The table below lists the density, effective electron mass and formation energy of 9 crystals that contain silicon, calculated with LAK in VASP.

| crystal | density (g/cm³) | electron mass (mₑ) | formation energy (eV/atom) |
|---|---|---|---|
| Cd4SiSnO8 (P2/m) | 7.0 | 0.2 | -1.790 |
| Si9Sn (I-4m2) | 2.8 | 0.3 | 0.082 |
| HfSiGeSnO8 (Imm2) | 6.9 | 0.3 | -2.553 |
| SiC7 (P-43m) | 3.4 | 0.4 | 0.427 |
| Sr3Si2As4 (C2/c) | 4.1 | 0.5 | -0.911 |
| Sr4MgCdSi4O14 (P-4) | 3.9 | 0.5 | -3.146 |
| Hf2SiGeO8 (I-4m2) | 7.2 | 0.6 | -3.241 |
| Li8SiGeO8 (Amm2) | 2.8 | 0.6 | -2.394 |
| ZrHf2SiO8 (P-42m) | 7.9 | 2.4 | -3.646 |

For the 3 entries that contain hafnium, the density averages 7.3 g/cm³. The remaining entries average 4.0 g/cm³. There is a general tendency for the density to be lower in crystals whose formation energy is higher. The tendency does not hold for Cd4SiSnO8 and Sr4MgCdSi4O14. Although the formation energy of Cd4SiSnO8 is higher (-1.790 eV/atom, compared with -3.146 eV/atom), its density of 7.0 g/cm³ is higher than the 3.9 g/cm³ of Sr4MgCdSi4O14.